Films with (100) faces and their mean nearest-neighbour distance, band gap and surface energy

Set out below are the mean nearest-neighbour distance, band gap and surface energy of 13 films with (100) faces. Every value was calculated with the unnamed code, using r2SCAN+D3(BJ)-ATM.

```
crystal	crystal structure	film	mean nearest-neighbour distance (Å)	band gap (eV)	surface energy (J/m²)
ThGaSi(100)	I-4m2	4.2 Å	2.62	0.000	1.413
HfTiSi3Ge(100)	C2	8.6 Å	2.52	0.000	1.880
TiGe2(100)	Fddd	4.9 Å	2.41	0.000	1.160
ThCu2Si2(100)	I4/mmm	6.1 Å	2.50	0.000	1.941
GaInSb2(100)	Pmn2_1	8.9 Å	2.69	0.888	0.562
ZrSO(100)	P4/nmm	10.7 Å	2.30	1.866	1.165
ZnAlNO(100)	Pca2_1	11.0 Å	1.83	2.184	1.894
SrAlGaSe4(100)	P4/nbm	7.7 Å	2.51	2.896	0.343
Ba2ZrO4(100)	I4/mmm	4.2 Å	2.19	3.253	0.902
SiGeO4(100)	Cmmm	6.1 Å	1.73	4.152	1.249
SrHfO3(100)	Pnma	11.6 Å	2.11	4.242	1.597
HfO2(100)	P4_2/nmc	3.6 Å	1.98	4.464	1.233
CsCSN(100)	Pnma	12.3 Å	1.79	4.875	0.191
```

The mean nearest-neighbour distance ranges from 1.73 Å for SiGeO4(100) to 2.69 Å for GaInSb2(100). A larger mean nearest-neighbour distance tends to go with a smaller band gap in this table.

The tendency does not hold for GaInSb2(100) and TiGe2(100). Although the mean nearest-neighbour distance of GaInSb2(100) is larger (2.69 Å as against 2.41 Å), its band gap of 0.888 eV is larger than the 0.000 eV of TiGe2(100). Likewise, SrAlGaSe4(100) has a larger mean nearest-neighbour distance than ZrSO(100) (2.51 Å and 2.30 Å respectively), but the band gap of SrAlGaSe4(100), at 2.896 eV, is larger than that of ZrSO(100), at 1.866 eV. With mean nearest-neighbour distances of 2.52 Å and 2.51 Å, HfTiSi3Ge(100) and SrAlGaSe4(100) are hardly distinguishable in this respect, yet the band gap is 0.000 eV for the one and 2.896 eV for the other.